## Overview of the calculated volume per atom, maximum zone-centre phonon frequency without LO shift and minimum optical phonon frequency of crystals that contain carbon

The volume per atom, maximum zone-centre phonon frequency without LO shift and minimum optical phonon frequency of 10 crystals that contain carbon are listed in the table below. All values were calculated with PET-OMAD-S in UPET.

| crystal | structure | volume per atom (Å³) | max. phonon at Γ, no LO shift (cm⁻¹) | min. optical phonon at Γ (cm⁻¹) |
|---|---|---|---|---|
| Y3AlC | Pm-3m | 22.64 | 346.18 | 102 |
| Si8GeC | Imm2 | 17.95 | 569.57 | 91 |
| Si2Ge3C | P3m1 | 17.94 | 626.44 | 75 |
| Hf3BC2 | I4/mmm | 12.73 | 629.57 | 111 |
| Hf5CN4 | R-3m | 11.55 | 631.84 | 81 |
| Ta2NbCN2 | P3m1 | 10.86 | 657.75 | 108 |
| TaWSiC | R3m | 13.21 | 686.51 | 105 |
| SiGePbC | R3m | 19.68 | 723.99 | 74 |
| ZrV3CN3 | Amm2 | 9.44 | 749.13 | -82 |
| SrTe2C2N2 | C2/c | 23.02 | 2055.83 | 39 |

No clear relation between minimum optical phonon frequency and volume per atom is apparent in this table. Where a negative frequency appears in the table, an imaginary mode is indicated, and the structure cannot be regarded as stable in this form.